**Calculated maximum atomic spin moment and density of states near the Fermi level for films that contain iron**

The table below lists the maximum atomic spin moment and density of states near the Fermi level of 18 films that contain iron, all calculated with WC in FLEUR. Before these calculations, all structures had been relaxed with PBEsol.

| crystal | crystal structure | film | max. spin moment of an atom (μB) | DOS within 0.2 eV of the Fermi level (states/eV per atom) |
|---|---|---|---|---|
| FeRu(111) | – | 8 Å, Ru at the surface | 0.1 | 1.5 |
| Al3Fe4(001) | – | 10 Å, Al at the surface | 2.0 | 0.7 |
| AlFe4Si2(001) | – | 10 Å, Si at the surface | 2.1 | 0.6 |
| MnFe2(001) | Fmmm | 6.0 Å | 2.1 | 1.4 |
| AlGa2Fe4(001) | – | 10 Å, Ga at the surface | 2.1 | 0.7 |
| Fe3Ge(111) | Cu3Au type | 8.3 Å | 2.3 | 0.7 |
| GaFe3(111) | Cu3Au type | 8.3 Å | 2.4 | 1.0 |
| Fe5Ni2(100) | C2/m | 12.2 Å | 2.6 | 1.1 |
| FeNiB(110) | Fmmm | 7.1 Å | 2.7 | 0.8 |
| Fe3Pt(111) | Cu3Au type | 4.2 Å | 2.8 | 1.3 |
| MnFe2Ni3(001) | P2/m | 12.2 Å | 2.8 | 1.1 |
| FeCo(110) | – | 8 Å, Fe at the surface | 2.8 | 0.7 |
| Fe2NiPt(110) | Pmmm | 8.5 Å | 2.9 | 0.9 |
| FeCo2Si(110) | Heusler | 7.8 Å | 2.9 | 0.6 |
| FeNi(11-20) | R-3m | 7.4 Å | 2.9 | 1.0 |
| FeNi2(110) | I4/mmm | 8.7 Å | 3.0 | 1.0 |
| Al3Fe2Ni5(110) | – | 10 Å, Fe at the surface | 3.0 | 0.8 |
| MnFeCo2(110) | – | 8 Å, Mn at the surface | 3.2 | 0.8 |

The density of states near the Fermi level does not follow the maximum atomic spin moment in any clear way in this set. Looking at the maximum atomic spin moment, the extremes are MnFeCo2(110) at 3.2 μB and FeRu(111) at 0.1 μB.